This entry records calculated mean nearest-neighbour distance and surface energy for 11 films that contain phosphorus. All values were obtained with PET-OMAD-S as implemented in UPET 0.3.1.

<table>
<tr><th>crystal</th><th>crystal structure</th><th>film</th><th>mean nearest-neighbour distance (Å)</th><th>surface energy (J/m²)</th></tr>
<tr><td>TaP(110)</td><td>I4_1md</td><td>7.0 Å</td><td>2.45</td><td>2.59</td></tr>
<tr><td>Nb2AsP(010)</td><td>Imm2</td><td>11.9 Å</td><td>2.52</td><td>2.55</td></tr>
<tr><td>Ta2AsP(010)</td><td>Imm2</td><td>3.4 Å</td><td>2.44</td><td>2.08</td></tr>
<tr><td>LaRu2P2(101)</td><td>I4/mmm</td><td>3.8 Å</td><td>2.42</td><td>1.66</td></tr>
<tr><td>Al2Ga2InP5(100)</td><td>I-4m2</td><td>7.8 Å</td><td>2.36</td><td>0.88</td></tr>
<tr><td>Al3In2P5(11-20)</td><td>R3m</td><td>8.0 Å</td><td>2.39</td><td>0.82</td></tr>
<tr><td>Al2GaAsP2(010)</td><td>Imm2</td><td>3.9 Å</td><td>2.32</td><td>0.74</td></tr>
<tr><td>Al4SbAsP2(11-20)</td><td>R3m</td><td>8.0 Å</td><td>2.39</td><td>0.73</td></tr>
<tr><td>ZnSnP2(110)</td><td>I-42d</td><td>4.0 Å</td><td>2.36</td><td>0.69</td></tr>
<tr><td>AlGa2As2P(11-20)</td><td>P3m1</td><td>4.0 Å</td><td>2.35</td><td>0.63</td></tr>
<tr><td>As3P(10-11)</td><td>R-3m</td><td>5.4 Å</td><td>2.38</td><td>0.16</td></tr>
</table>

The surface energy ranges from 0.16 J/m² for As3P(10-11) to 2.59 J/m² for TaP(110). On the whole, the mean nearest-neighbour distance is larger where the surface energy is higher, though the tendency is not strict. The tendency does not hold for Al2GaAsP2(010) and As3P(10-11). Although the surface energy of Al2GaAsP2(010) is higher (0.74 J/m², compared with 0.16 J/m²), its mean nearest-neighbour distance of 2.32 Å is smaller than the 2.38 Å of As3P(10-11). The 5 crystals that contain aluminium have a mean surface energy of 0.76 J/m², the remaining ones a mean of 1.62 J/m².